# Density and volume per atom of crystals of space group Pm

Below are the density and volume per atom of 12 crystals of space group Pm. The values come from MACE-MPA-0 calculations done in MACE, not from measurement. No calculation was needed for the mean atomic mass, which is given by the formula.

| crystal | density (g/cm³) | mean atomic mass (u) | volume per atom (Å³) |
|---|---|---|---|
| Ge4Bi3SbTe10 | 6.40 | 128.62 | 33.4 |
| Ge3Sn4Pb | 5.96 | 112.49 | 31.3 |
| BaSrGa2As2 | 5.17 | 85.71 | 27.5 |
| Al5Ga2InSb2As6 | 4.39 | 67.64 | 25.6 |
| AlGa2InP4 | 3.77 | 50.64 | 22.3 |
| Si5Ge3 | 3.48 | 44.79 | 21.4 |
| HfTi3Si3Ge | 6.34 | 59.87 | 15.7 |
| ScNbNi2 | 6.88 | 63.81 | 15.4 |
| ZnCd3Sn2O8 | 7.14 | 54.86 | 12.8 |
| CoNi5Pd2Si8 | 6.46 | 49.37 | 12.7 |
| Sc3Al3Ga2N8 | 3.96 | 29.21 | 12.3 |
| Li4Zn2SiGeO8 | 3.65 | 24.20 | 11.0 |

The volume per atom and the mean atomic mass broadly follow each other in this table: where one is larger, the other is mostly higher. An example that does not fit is AlGa2InP4, whose volume per atom (22.3 Å³) is larger than that of ScNbNi2 (15.4 Å³), although its mean atomic mass (50.64 u) is lower than that of ScNbNi2 (63.81 u).